### Oxygen vacancies and their calculated defect formation energy, outward shift of the neighbours, maximum gap near the Fermi level and maximum shift of a host atom

The table lists the defect formation energy, outward shift of the neighbours, maximum gap near the Fermi level and maximum shift of a host atom of 14 oxygen vacancies, as calculated with PBEsol in the unnamed plane-wave code.

```
crystal    crystal structure                                                                             defect  defect formation energy (eV)  mean outward shift of neighbours (Å)  max. gap near the Fermi level (eV)  max. shift of a host atom (Å)
Mg3Zn2O5                R-3m                                         O vacancy (next to 6 Mg), cell of 39 atoms                           6.7                                   0.0                                0.91                          0.018
YAlO3                   Imma                                          O vacancy (5-fold site), cell of 39 atoms                           6.6                                   0.0                                2.59                          0.043
ScAlO3                   R3c                                                        O vacancy, cell of 39 atoms                           6.6                                   0.0                                2.57                          0.047
TaAlO4                  P2/c                                O vacancy (next to 1 Al and 2 Ta), cell of 23 atoms                           6.3                                   0.0                                2.31                          0.085
PbTiO3                  P4mm  O vacancy (next to 2 Ti), +2% biaxial strain in the (001) plane, cell of 39 atoms                           4.8                                   0.2                                1.38                          0.174
SrSb2O6                P-31m                                                        O vacancy, cell of 26 atoms                           3.7                                  -0.1                                1.65                          0.176
LuScSi2O7                 C2                                          O vacancy (site 2 of 4), cell of 32 atoms                           6.1                                  -0.2                                2.92                          0.199
HfTiPb2O6               Pmm2                                O vacancy (next to 1 Hf and 1 Ti), cell of 39 atoms                           5.0                                   0.1                                1.29                          0.209
In2O3                    R3m                                          O vacancy (site 3 of 3), cell of 34 atoms                           3.2                                   0.2                                0.22                          0.301
KLi4NbO5                 P-1                                          O vacancy (site 4 of 5), cell of 43 atoms                           6.2                                   0.0                                2.12                          0.320
Ba2TiSnO6               Amm2                                O vacancy (next to 1 Sn and 1 Ti), cell of 29 atoms                           4.2                                  -0.1                                1.21                          0.383
AlGa2InO6                 Cm                                          O vacancy (site 2 of 6), cell of 29 atoms                           3.0                                   0.0                                2.27                          0.443
MnHO2                 P2_1/c                                          O vacancy (3-fold site), cell of 31 atoms                           4.0                                   0.5                                0.41                          0.452
AlGaO3                   R-3                                                        O vacancy, cell of 39 atoms                           5.4                                  -0.1                                3.12                          0.494
```

Of all entries, the maximum shift of a host atom is largest for the O vacancy in AlGaO3 (0.494 Å) and smallest for the O vacancy in Mg3Zn2O5 (0.018 Å). The maximum shift of a host atom is mostly smaller where the defect formation energy is higher. Against this trend, the maximum shift of a host atom of the O vacancy in AlGaO3 (0.494 Å) is larger than that of the O vacancy in SrSb2O6 (0.176 Å), even though the defect formation energy of the O vacancy in AlGaO3 (5.4 eV) is higher than that of the O vacancy in SrSb2O6 (3.7 eV). For the O vacancy in KLi4NbO5 relative to the O vacancy in PbTiO3, too, the tendency is not observed. With 6.2 eV against 4.8 eV, the defect formation energy of the O vacancy in KLi4NbO5 is higher, whereas its maximum shift of a host atom of 0.320 Å is larger than the value of 0.174 Å found for the O vacancy in PbTiO3. Although the O vacancy in TaAlO4 and the O vacancy in KLi4NbO5 have almost equal defect formation energies, 6.3 eV and 6.2 eV, their maximum shifts of a host atom are clearly different, at 0.085 Å and 0.320 Å.

The defects are taken as neutral, and their energies refer to atoms exchanged with the pure elements.